We ran LDA calculations in SIESTA for 8 films with (110) faces, and the table gives their ionisation energy, band gap and electron affinity.

| crystal | crystal structure | film | ionisation energy (eV) | band gap (eV) | electron affinity (eV) |
|---|---|---|---|---|---|
| SnO2(110) | rutile | 10.1 Å | 7.5 | 0.58 | 6.92 |
| InN(110) | zinc blende | 7.1 Å | 5.6 | 0.73 | 4.82 |
| CdSe(110) | zinc blende | 8.6 Å | 6.0 | 1.45 | 4.54 |
| Si3Ge(110) | Pmma | 6.9 Å, H-capped | 5.6 | 1.81 | 3.74 |
| ZnTe(110) | zinc blende | 13.1 Å | 5.3 | 1.83 | 3.47 |
| LiTeH(110) | Pmc2_1 | 11.2 Å | 5.0 | 1.97 | 3.08 |
| SnC(110) | zinc blende | 3.6 Å, H-capped | 5.1 | 3.12 | 2.02 |
| CaH2(110) | fluorite | 5.7 Å | 3.0 | 1.09 | 1.89 |

SnO2(110) tops the table in electron affinity with 6.92 eV, while CaH2(110) comes last with 1.89 eV. There is a tendency for the electron affinity to be larger in crystals whose ionisation energy is higher. Compare CdSe(110) with InN(110). With 6.0 eV, CdSe(110) has a higher ionisation energy than InN(110) (5.6 eV), and still its electron affinity of 4.54 eV is smaller than that of InN(110), which is 4.82 eV.